I ran PBEsol calculations in PySCF for 8 single layers, and the table gives the ionisation energy and minimum direct gap that came out of them. For the structures themselves I relied on a prior relaxation with PBE.

```
crystal  ionisation energy (eV)  minimum direct gap (eV)
GeSnCl4                     6.9                    2.734
WMoSe4                      5.3                    1.483
AlN                         5.4                    3.803
HfSnS4                      6.9                    0.892
GaN                         5.4                    2.459
InS                         6.3                    1.631
InTe                        5.4                    1.318
HgSnCl4                     6.9                    2.280
```

Knowing the minimum direct gap of a crystal in this table tells me little about its ionisation energy. I find the largest minimum direct gap for AlN, 3.803 eV, and the smallest for HfSnS4, 0.892 eV.